Using SIESTA with LDA, we obtained the effective hole masses of 11 crystals that contain oxygen, listed below. The crystal structures were relaxed beforehand with PBEsol. Unlike the other columns, the mean atomic mass follows from the composition.

| crystal | mean atomic mass (u) | hole mass (mₑ) |
|---|---|---|
| LiNbO2 (P6_3/mmc) | 32.96 | 0.641 |
| ZnCr2O4 (I4_1/amd) | 33.34 | 2.241 |
| Zr3Ti2O10 (C2/m) | 35.29 | 0.962 |
| Sc2GaInO6 (R3) | 37.04 | 1.911 |
| CrAg2O4 (Cmcm) | 47.39 | 1.129 |
| HfGe2SnO8 (P2/m) | 47.54 | 1.485 |
| Sr2NbBiO6 (I4/m) | 57.31 | 0.433 |
| BaSrSnO4 (Cmc2_1) | 58.24 | 2.117 |
| TaAgO3 (cubic perovskite) | 67.36 | 1.587 |
| TaNbBi2O8 (Pm) | 68.32 | 1.609 |
| ZrSnPb2O6 (P4mm) | 72.03 | 1.065 |

The effective hole mass is largest for ZnCr2O4 (2.241 mₑ) and smallest for Sr2NbBiO6 (0.433 mₑ). In this table, the effective hole mass and the mean atomic mass show no clear relation.